**Formation energy, band gap and volume per atom of crystals that contain selenium**

For this table we took 10 crystals that contain selenium and ran rSCAN calculations in VASP 6.6.1 to get their formation energy, band gap and volume per atom.

```
crystal        structure  formation energy (eV/atom)  band gap (eV)  volume per atom (Å³)
Cu2HgSnSe4         I-42m                       −0.33          0.000                  24.7
Zn5TeSeS3           Imm2                       −0.84          1.599                  21.8
Mg2ZnCdSeS3         Amm2                       −1.20          2.101                  23.2
GeSnSeS3              P1                       −0.40          2.307                  27.5
Mg4Te2SeS             Pm                       −1.28          2.391                  28.6
Mg2TeSe           Pmn2_1                       −1.25          2.526                  29.7
LiGaSe2            I-42d                       −1.06          2.651                  23.3
MgSe           NiAs type                       −1.45          3.061                  20.4
MgSe         zinc blende                       −1.47          3.286                  26.1
Mg3SeS2             P3m1                       −1.59          3.381                  23.7
```

We saw band gap run against formation energy in the main, so that a higher formation energy usually went with a smaller band gap. An exception we marked was LiGaSe2. Its formation energy of −1.06 eV/atom was higher than the −1.28 eV/atom of Mg4Te2SeS, but its band gap of 2.651 eV came out larger than the 2.391 eV of Mg4Te2SeS. When we split the table, the 6 crystals that contain magnesium averaged a band gap of 2.791 eV and the rest one of 1.639 eV.